Computed longitudinal speed of sound, bulk modulus, Young's modulus and mean nearest-neighbour distance for crystals of three elements

The table below lists the longitudinal speed of sound, bulk modulus, Young's modulus and mean nearest-neighbour distance of 7 crystals of three elements. All values were calculated with PET-MAD-S 1.6 in UPET.

| crystal | structure | longitudinal speed of sound (km/s) | bulk modulus (GPa) | Young's modulus (GPa) | mean nearest-neighbour distance (Å) |
|---|---|---|---|---|---|
| NbMo2N3 | P-6m2 | 7.8 | 296 | 450.8 | 2.1879 |
| Ta3WC2 | P3m1 | 5.3 | 266 | 327.1 | 2.1659 |
| Si5PbC6 | P3m1 | 8.6 | 186 | 329.3 | 1.9070 |
| In5BN6 | P31m | 6.2 | 166 | 187.5 | 1.9083 |
| Y4AlN5 | R-3m | 7.1 | 163 | 229.1 | 2.3578 |
| Nb2SeS | P-6m2 | 5.9 | 147 | 214.7 | 2.5538 |
| In3Tl5C6 | Pm | 3.8 | 82 | 104.0 | 2.2756 |

The highest Young's modulus in the table was found for NbMo2N3 (450.8 GPa), the lowest for In3Tl5C6 (104.0 GPa). On the whole, the Young's modulus increased with the bulk modulus, so that crystals with a higher bulk modulus mostly had a higher Young's modulus. This did not hold for Ta3WC2 and Si5PbC6. The bulk modulus of Ta3WC2, 266 GPa, exceeded that of Si5PbC6, 186 GPa, but the Young's modulus of Ta3WC2 was lower, at 327.1 GPa against 329.3 GPa.